## Calculated values: band gap and ionisation energy of films with (100) faces that contain sulfur

Calculation setup: r2SCAN+rVV10, code unnamed. The table gives band gap and ionisation energy for 13 films with (100) faces that contain sulfur.

\begin{tabular}{lrrrr}
\hline
crystal & crystal structure & film & band gap (eV) & ionisation energy (eV) \\
\hline
Zn4TeSe2S(100) & I-42m & 14.2 Å & 1.0 & 4.830 \\
InTlS2(100) & I4/mcm & 15.5 Å & 1.3 & 6.015 \\
Bi2SO2(100) & Pnnm & 3.8 Å & 2.0 & 5.143 \\
Pb7SeS6(100) & C2/m & 8.6 Å & 0.9 & 4.797 \\
AlCu2BS4(100) & I-4 & 7.6 Å & 1.4 & 5.702 \\
CdSO4(100) & Pmn2\_1 & 13.0 Å & 3.6 & 7.916 \\
Mg2AlAgS4(100) & I-42m & 8.5 Å & 1.9 & 6.499 \\
Li3PS4(100) & I-42m & 8.3 Å & 2.4 & 5.969 \\
GaAg2BS4(100) & I-4 & 13.7 Å & 1.5 & 5.922 \\
InAgS2(100) & Pna2\_1 & 10.5 Å & 1.2 & 5.933 \\
Cu2GeSe2S(100) & Cmc2\_1 & 11.5 Å & 0.7 & 4.932 \\
Cu2GeTeS2(100) & Imm2 & 7.8 Å & 0.5 & 5.123 \\
CuSbS2(100) & Pnma & 9.0 Å & 0.4 & 5.139 \\
\hline
\end{tabular}

Sorting by ionisation energy roughly sorts by band gap as well, with a higher ionisation energy usually meaning a larger band gap. InTlS2(100) goes against this: its ionisation energy is higher than that of Bi2SO2(100) (6.015 eV against 5.143 eV), yet its band gap is smaller (1.3 eV against 2.0 eV).